Calculated maximum shift of a host atom, outward shift of the neighbours and defect formation energy for point defects in crystals that contain copper

This entry recorded the maximum shift of a host atom, outward shift of the neighbours and defect formation energy of 9 point defects in crystals that contain copper. All values were calculated at the PET-OMAD-S level with UPET.

| crystal | crystal structure | defect | max. shift of a host atom (Å) | mean outward shift of neighbours (Å) | defect formation energy (eV) |
|---|---|---|---|---|---|
| LaCuAuGe2 | I-4m2 | Au-on-La antisite, cell of 25 atoms | 0.390 | 0.005 | 4.0 |
| Zn2GaCuS4 | I-42m | S vacancy, cell of 31 atoms | 0.599 | -0.129 | 3.1 |
| Cu4I3Cl | P-43m | I vacancy, cell of 31 atoms | 2.015 | 2.009 | 1.9 |
| CuAu5Sn6 | R-3 | Sn vacancy, cell of 23 atoms | 0.100 | 0.015 | 1.4 |
| Al5Cu4Ag | Cm | Al-on-Cu antisite (next to 7 Al and 4 Cu), cell of 30 atoms | 0.185 | 0.054 | 1.0 |
| MgCuSn | half-Heusler | Mg-on-Sn antisite, cell of 24 atoms | 0.050 | 0.050 | 0.9 |
| Al3Cu | P4/mmm | Al vacancy (next to 8 Al and 4 Cu), cell of 31 atoms | 0.098 | -0.040 | 0.8 |
| Al4CuRu | R-3m | Cu-on-Ru antisite, cell of 24 atoms | 0.020 | 0.013 | 0.2 |
| ZrCuSiP | P4/nmm | P-on-Si antisite, cell of 32 atoms | 0.026 | -0.001 | -0.5 |

The maximum shift of a host atom ranged from 0.020 Å for the Cu-on-Ru antisite in Al4CuRu to 2.015 Å for the I vacancy in Cu4I3Cl. The crystals with the larger maximum shift of a host atom generally also had the higher defect formation energy. Compared with the Au-on-La antisite in LaCuAuGe2, the I vacancy in Cu4I3Cl had a larger maximum shift of a host atom, 2.015 Å against 0.390 Å, but a lower defect formation energy, 1.9 eV against 4.0 eV, contrary to the tendency.

The defects were taken as neutral, and their energies were given for atoms exchanged with the pure elements.